For 10 crystals of space group Cm that contain arsenic, the volume per atom and density were computed with PET-OMat-S using UPET, and the results are collected in the following table. Mean atomic masses were derived from the formulas and are not outputs of the calculations.

```
crystal	mean atomic mass (u)	volume per atom (Å³)	density (g/cm³)
Al3Ga2InAsP5	47.1	22.18	3.53
Al3Ga3Sb2As3P	65.8	25.06	4.36
Ga5InAs5P	72.4	24.24	4.96
TaNbSb2As2	111.2	20.77	8.89
Al4Sb3As	68.5	28.43	4.00
Al2SbAs2P	59.4	25.91	3.81
AlGa3As3P	61.5	22.98	4.44
Al5In3As8	67.4	25.61	4.37
AlGaIn2As4	78.3	26.52	4.90
Al3BAs4	48.9	21.06	3.86
```

Within this set, the volume per atom cannot be inferred from the mean atomic mass in any clear way. The volumes per atom range from 20.77 Å³ for TaNbSb2As2 to 28.43 Å³ for Al4Sb3As. It cannot be concluded from these calculations that all of the crystals can be prepared, and some of them exist only on paper.